Computed mean nearest-neighbour distance, net spin moment per atom, formation energy and density: crystals of space group Pm

VASP calculations with PBEsol give the mean nearest-neighbour distance, net spin moment per atom, formation energy and density listed here for 9 crystals of space group Pm.

| crystal | mean nearest-neighbour distance (Å) | net moment per atom (μB) | formation energy (eV/atom) | density (g/cm³) |
|---|---|---|---|---|
| Fe2CoPtB4 | 1.97 | 0.12 | -0.31 | 10.15 |
| HfTiNb4Mn2P4 | 2.45 | 0.30 | -0.90 | 8.07 |
| CoPt2RuSi4 | 2.35 | 0.02 | -0.72 | 10.09 |
| Fe2Ni4PdPt | 2.50 | 1.15 | -0.09 | 11.34 |
| Ta2NbVO8 | 1.96 | 0.22 | -2.67 | 7.74 |
| HfV3O8 | 1.81 | 0.25 | -2.65 | 3.88 |
| MnCo2NiB4 | 1.96 | 0.11 | -0.45 | 7.42 |
| Fe3Co5 | 2.40 | 1.98 | 0.03 | 8.92 |
| Fe2NiPdB4 | 1.96 | 0.03 | -0.29 | 8.02 |

- The density is highest for Fe2Ni4PdPt, at 11.34 g/cm³, and lowest for HfV3O8, at 3.88 g/cm³.
- Crystals with a larger mean nearest-neighbour distance mostly have a higher density as well.
- An exception: HfTiNb4Mn2P4 has a larger mean nearest-neighbour distance than Fe2CoPtB4 (2.45 Å against 1.97 Å), while its density is lower (8.07 g/cm³ against 10.15 g/cm³).
- The 3 crystals that contain platinum have a mean density of 10.53 g/cm³, the others one of 7.34 g/cm³.